We report here the effective electron mass, formation energy, band gap and mean nearest-neighbour distance of 10 crystals that contain selenium. Each value comes from an HSE06+D3(BJ) calculation run in the unnamed plane-wave code.

```
crystal     structure  electron mass (mₑ)  formation energy (eV/atom)  band gap (eV)  mean nearest-neighbour distance (Å)
PH2SeC8F3         P-1               3.384                       -0.25          2.011                                1.342
H6Se4C13          P-1               2.935                        0.23          2.308                                1.306
La2SeCl2F2       R-3m               0.567                       -3.28          3.664                                2.667
Hf3SeS5            R3               0.553                       -1.82          1.448                                2.541
ZnSiSe3           R-3               0.392                       -0.48          1.524                                2.382
Sn3SeS5            R3               0.360                       -0.59          1.971                                2.558
Ga2SeS4          C2/m               0.311                       -0.59          2.261                                2.276
Ga2Se2S3         C2/m               0.236                       -0.50          1.637                                2.344
Ga2Se3S2           Cm               0.224                       -0.45          1.581                                2.367
GaInSeS2       Cmc2_1               0.199                       -0.81          2.442                                2.341
```

Among these crystals, La2SeCl2F2 has the largest mean nearest-neighbour distance (2.667 Å), while H6Se4C13 has the smallest (1.306 Å). The mean nearest-neighbour distance and the formation energy tend to move in opposite directions: a larger mean nearest-neighbour distance usually comes with a lower formation energy. An exception is found in ZnSiSe3 and GaInSeS2. The mean nearest-neighbour distance is 2.382 Å for ZnSiSe3 and 2.341 Å for GaInSeS2, so ZnSiSe3 has the larger mean nearest-neighbour distance, while its formation energy, -0.48 eV/atom, is higher than that of GaInSeS2, -0.81 eV/atom.